The 12 tin-doped crystals that contain silicon in the table are listed with their substitution energy, gap between filled and empty levels and change in volume per atom. These were obtained from calculations with PBEsol in the unnamed code.

\begin{tabular}{lrrrrr}
\hline
crystal & crystal structure & defect & substitution energy (eV) & gap between filled and empty levels (eV) & change in volume (\%) \\
\hline
MoSi2 & P6\_222 & Sn-doped, cell of 27 atoms & 6.50 & 0.0 & 3.832 \\
Ba2SiO4 & Pnma & Sn-doped, cell of 28 atoms & 5.69 & 3.5 & 5.181 \\
SiN2 & Pa-3 & Sn-doped, cell of 48 atoms & 4.81 & 4.6 & 2.920 \\
SiO2 & P3\_221 & Sn-doped, cell of 27 atoms & 4.79 & 4.1 & 3.937 \\
Si2CN4 & Aea2 & Sn-doped, cell of 28 atoms & 3.78 & 1.9 & -2.972 \\
SiC & R3m & Sn-doped, cell of 40 atoms & 3.06 & 1.7 & 2.373 \\
MgCdSi2As4 & I-4 & Sn-doped, cell of 40 atoms & 1.54 & 0.0 & 1.341 \\
Cu2SiS3 & Cc & Sn-doped, cell of 36 atoms & 0.94 & 0.7 & 2.349 \\
Si9Ge5 & R3m & Sn-doped, cell of 42 atoms & 0.51 & 0.1 & 1.143 \\
SiGe9 & I-4 & Sn-doped, cell of 40 atoms & 0.24 & 0.1 & 1.467 \\
BaSi2 & P4\_332 & Sn-doped, cell of 48 atoms & 0.10 & 0.0 & 1.321 \\
Sr3SiO & Pnma & Sn-doped, cell of 40 atoms & -0.82 & 0.2 & 0.772 \\
\hline
\end{tabular}

In most cases, a crystal whose change in volume per atom is larger also has a higher substitution energy. Compare Sn-doped SiGe9 with Sn-doped Si2CN4: the change in volume per atom is 1.467 % and -2.972 %, so Sn-doped SiGe9 has the larger change in volume per atom. The substitution energy of Sn-doped SiGe9 (0.24 eV) is nevertheless lower than that of Sn-doped Si2CN4 (3.78 eV). The substitution energy ranges from -0.82 eV for Sn-doped Sr3SiO to 6.50 eV for Sn-doped MoSi2.